Below are elastic constant C44, elastic constant C12 and lattice parameter a of 7 crystals with the Heusler structure. All values were calculated with r2SCAN in VASP.

```
crystal,C44 (GPa),C12 (GPa),a (Å)
AlCu2Ru,111,192,5.8737
FeNi2Sb,73,153,5.9752
FeCo2Pb,72,132,6.0792
Al2NiRu,129,154,5.8503
Ni2AgGe,13,164,5.9115
MgNi2Sb,76,114,6.1102
AlFe2W,144,258,5.8208
```

Crystals with a higher elastic constant C12 mostly have a smaller lattice parameter a, with some exceptions. AlCu2Ru and Al2NiRu go against this: AlCu2Ru has the higher elastic constant C12 (192 GPa against 154 GPa) but the larger lattice parameter a (5.8737 Å against 5.8503 Å).